# Density of states near the Fermi level and volume per atom of crystals of two elements

The density of states near the Fermi level and volume per atom in this table were calculated for 11 crystals of two elements with LDA. The calculations were run in the unnamed plane-wave code. The mean atomic mass follows from the formula, so it is not a calculated result.

| crystal | structure | mean atomic mass (u) | DOS within 0.2 eV of the Fermi level (states/eV per atom) | volume per atom (Å³) |
|---|---|---|---|---|
| AlAu | R-3m | 111.98 | 0.3 | 16.2 |
| AlAu | CsCl type | 111.98 | 0.3 | 15.6 |
| Os3Ge | P6_3/mmc | 160.83 | 1.1 | 13.9 |
| WSi2 | P6/mmm | 80.00 | 0.4 | 13.5 |
| AlRu | CsCl type | 64.03 | 0.8 | 12.9 |
| Mn3Sn | P6_3/mmc | 70.88 | 1.4 | 12.8 |
| CoSi2 | fluorite | 38.37 | 0.3 | 12.2 |
| VSi2 | P6_422 | 35.70 | 0.6 | 12.2 |
| Cu3Pt | P2/m | 96.43 | 0.4 | 12.0 |
| Mn3Ge | P6_3/mmc | 59.36 | 1.5 | 11.0 |
| AlNi2 | P-3m1 | 48.12 | 0.5 | 10.8 |

AlAu (R-3m) shows the largest volume per atom in the table (16.2 Å³), while the smallest belongs to AlNi2 (10.8 Å³). Where the mean atomic mass is higher, the volume per atom is mostly larger as well. For Cu3Pt (mean atomic mass 96.43 u, volume per atom 12.0 Å³) and AlRu (mean atomic mass 64.03 u, volume per atom 12.9 Å³), the tendency fails: the higher mean atomic mass belongs to Cu3Pt, yet its volume per atom is smaller.